The table below lists the calculated band gap, density and mean nearest-neighbour distance of 13 crystals of space group P3m1 that contain sulfur, obtained with PBE+D3 in CP2K. Unlike the other columns, the mean atomic mass comes from the chemical formula, not from the calculations.

```
crystal     band gap (eV)  density (g/cm³)  mean atomic mass (u)  mean nearest-neighbour distance (Å)
GePbCS              0.000            6.455                    81                               2.3112
Cd4Hg2Se5S          0.000            6.178                   106                               2.6392
Sn4Te2Se5S          0.000            5.754                    96                               2.7861
Cd3TeSeS            0.000            5.404                    96                               2.6251
Zn4TeSe2S           0.384            5.122                    72                               2.4371
Sn3Se2S4            0.814            4.845                    71                               2.6501
GaIn2SeS3           0.000            4.481                    68                               2.4987
Zn5SnS6             0.424            4.144                    53                               2.3657
Ge4SeS7             0.000            4.035                    49                               2.4491
MgZn5S6             2.163            3.738                    45                               2.3432
Al4TeSeS2           0.606            3.159                    47                               2.4480
CsLiSO              0.731            2.976                    47                               2.1693
RbLiSO              0.706            2.518                    35                               2.1291
```

At the top of the range stands GePbCS, with a density of 6.455 g/cm³. At the bottom stands RbLiSO, with 2.518 g/cm³. Next, set density against mean atomic mass. On the whole, the crystals with a higher density are those with a higher mean atomic mass. Against the tendency, GePbCS combines a higher density than Sn4Te2Se5S (6.455 g/cm³ against 5.754 g/cm³) with a mean atomic mass that is lower (81 u against 96 u). Why is Sn4Te2Se5S less dense than GePbCS despite its heavier atoms? Each atom occupies more space (27.8 Å³ against 20.8 Å³), and since density is mean atomic mass over volume per atom, this outweighs the extra mass.

Compared with measurement, band gaps from PBE+D3 are usually too small. These calculations say nothing about whether each crystal can be made, and some are known only on paper.